### Surface energy and mean nearest-neighbour distance of films with (110) faces that contain selenium

This file holds surface energy and mean nearest-neighbour distance for 9 films with (110) faces that contain selenium. The values come from MACE-MPA-0 calculations run in MACE.

```
crystal	crystal structure	film	surface energy (J/m²)	mean nearest-neighbour distance (Å)
Rb2Se(110)	antifluorite	11.5 Å	0.2	3.430
LaSe(110)	rock salt	8.5 Å	0.8	2.989
TbSe(110)	rock salt	4.1 Å	0.7	2.786
Pb2SeS(110)	P4/mmm	6.1 Å	0.1	2.759
LiInSe2(110)	I-42d	4.2 Å	0.3	2.591
MgCdSe2(110)	I-42d	6.4 Å	0.4	2.562
MgSe(110)	zinc blende	4.2 Å	0.4	2.499
GaCuSe2(110)	I-42d	17.7 Å	0.4	2.418
AlCuSe2(110)	I-42d	3.9 Å	0.3	2.352
```

Rb2Se(110) has the largest mean nearest-neighbour distance in the table, 3.430 Å. AlCuSe2(110) has the smallest mean nearest-neighbour distance, 2.352 Å. In this table, the mean nearest-neighbour distance says little about the surface energy. The mean nearest-neighbour distance is almost equal for TbSe(110) and Pb2SeS(110), at 2.786 Å and 2.759 Å. The surface energy is not: 0.7 J/m² for TbSe(110), 0.1 J/m² for Pb2SeS(110).